Volume per atom, density of states near the Fermi level and density across crystals that contain lanthanum, calculated values

The table below lists the volume per atom, density of states near the Fermi level and density of 6 crystals that contain lanthanum, which I calculated with PBEsol in GPAW.

```
crystal             volume per atom (Å³)  DOS within 0.2 eV of the Fermi level (states/eV per atom)  density (g/cm³)
LaPt3B (P6/mmm)                     16.4                                                       0.49             14.9
La2ScRuO6 (P4/mmm)                  12.5                                                       0.34              6.9
La2Cd3Pt3 (Amm2)                    22.0                                                       0.60             11.3
LaGa2 (Imma)                        22.2                                                       0.60              6.9
LaSi2Ge2 (P-3m1)                    21.2                                                       0.54              5.3
LaCdCuPt (F-43m)                    20.1                                                       0.48             10.5
```

In general, a larger volume per atom goes with a higher density of states near the Fermi level in this set, with some exceptions. Not every crystal fits. Compared with LaPt3B, LaCdCuPt has a larger volume per atom (20.1 Å³ versus 16.4 Å³) but a lower density of states near the Fermi level (0.48 states/eV per atom versus 0.49 states/eV per atom).